We calculated the maximum shift of a host atom and outward shift of the neighbours of 9 point defects in crystals that contain beryllium. The method was SevenNet-l3i5, and the program was SevenNet.

```
crystal,crystal structure,defect,max. shift of a host atom (Å),mean outward shift of neighbours (Å)
BeFeNiSi,F-43m,"Be-on-Ni antisite, cell of 32 atoms",0.0,0.0
LiBeCuIr,F-43m,"Be-on-Ir antisite, cell of 32 atoms",0.1,0.0
ZrBeSi,P6_3/mmc,"Si vacancy, cell of 23 atoms",0.1,-0.1
BeSO4,I-4,"Be vacancy, cell of 29 atoms",0.2,0.1
Be4CdSe2S3,R3m,"Be-on-S antisite (site 1 of 3), cell of 40 atoms",0.2,0.1
Zn3Be2SeS4,R3m,"S vacancy (site 4 of 4), cell of 39 atoms",0.5,-0.3
Ti3Be2Ga,P-3m1,"Ga-on-Be antisite, cell of 36 atoms",0.6,0.0
BeCdSeS,Pmm2,"S vacancy, cell of 31 atoms",0.7,0.7
BeCd3Se2S2,P3m1,"S vacancy (next to 4 Cd), cell of 31 atoms",0.9,-0.4
```

The outward shift of the neighbours of the S vacancy in BeCdSeS is the largest in this set, at 0.7 Å. At the other end, the S vacancy in BeCd3Se2S2 has an outward shift of the neighbours of -0.4 Å. Within this set, the outward shift of the neighbours does not follow the maximum shift of a host atom in any evident way.